Point defects in crystals that contain selenium: calculated defect formation energy, maximum shift of a host atom and outward shift of the neighbours

Here are the defect formation energy, maximum shift of a host atom and outward shift of the neighbours I got for 18 point defects in crystals that contain selenium. All values were calculated in UPET 0.3.1 with PET-OMAD-S.

| crystal | crystal structure | defect | defect formation energy (eV) | max. shift of a host atom (Å) | mean outward shift of neighbours (Å) |
|---|---|---|---|---|---|
| Cd3HgSe4 | P-43m | Cd-on-Hg antisite, cell of 32 atoms | -0.753 | 0.0 | -0.017 |
| Mo5Te2Se8 | – | Te-on-Se antisite (site 4 of 8), sheet, cell of 30 atoms | 0.745 | 0.1 | -0.001 |
| WTeSe | – | Te-on-Se antisite, sheet, cell of 36 atoms | 0.704 | 0.1 | 0.015 |
| Pb2SeS | P3m1 | Se-on-S antisite, cell of 36 atoms | -0.018 | 0.1 | 0.075 |
| Zn3Cd3Se5S | P3m1 | S-on-Se antisite (site 2 of 5), cell of 36 atoms | -0.260 | 0.1 | -0.091 |
| AgBiSe2 | R-3m | Ag-on-Bi antisite, cell of 28 atoms | 1.185 | 0.1 | -0.071 |
| MoTeSe | – | Te vacancy (site 2 of 2), sheet, cell of 35 atoms | 1.847 | 0.1 | 0.084 |
| PtSe2 | – | Se-on-Pt antisite, sheet, cell of 36 atoms | 0.510 | 0.1 | 0.138 |
| CdSnTeSe | R3m | Sn-on-Se antisite, cell of 28 atoms | 1.362 | 0.2 | 0.054 |
| Pb4TeSe3 | Pm-3m | Te vacancy, cell of 31 atoms | 1.532 | 0.2 | -0.176 |
| Sn2PbTe2Se | P3m1 | Sn vacancy (next to 6 Te), cell of 23 atoms | 1.006 | 0.2 | -0.047 |
| Pt2TeSe3 | – | Te vacancy, sheet, cell of 23 atoms | 1.906 | 0.3 | -0.045 |
| Cd3Te2Se | Pm | Cd vacancy (site 6 of 6), cell of 23 atoms | 2.613 | 0.3 | -0.188 |
| HgSe | P3_121 | Se-on-Hg antisite, cell of 24 atoms | 0.812 | 0.5 | 0.155 |
| Zn2SeS | R3m | S vacancy, cell of 27 atoms | 3.637 | 0.7 | -0.146 |
| ZnCd5Se3S3 | P3m1 | S vacancy (site 1 of 3), cell of 47 atoms | 2.667 | 0.8 | -0.245 |
| Zn6TeSeS4 | P3m1 | S vacancy (site 2 of 4), cell of 35 atoms | 3.704 | 0.8 | -0.080 |
| BiSb3Te5Se | – | Sb vacancy (site 2 of 3), sheet, cell of 19 atoms | 1.385 | 1.8 | 0.050 |

Crystals with a higher defect formation energy mostly had a larger maximum shift of a host atom as well. This did not hold for the Te vacancy in MoTeSe compared with the Se-on-Hg antisite in HgSe. With a higher defect formation energy of 1.847 eV against 0.812 eV, the Te vacancy in MoTeSe still had a smaller maximum shift of a host atom, 0.1 Å against 0.5 Å. Averaged over the 4 crystals that contain zinc, the defect formation energy was 2.437 eV. For the others the mean was 1.060 eV. The lowest defect formation energy belonged to the Cd-on-Hg antisite in Cd3HgSe4 (-0.753 eV) and the highest defect formation energy to the S vacancy in Zn6TeSeS4 (3.704 eV). A close pair in defect formation energy was the Sn-on-Se antisite in CdSnTeSe and the Sb vacancy in BiSb3Te5Se, at 1.362 eV and 1.385 eV. Their maximum shift of a host atom was not close at all: 0.2 Å and 1.8 Å.

For the defect energies, the defects were neutral and atoms were exchanged with the pure elements.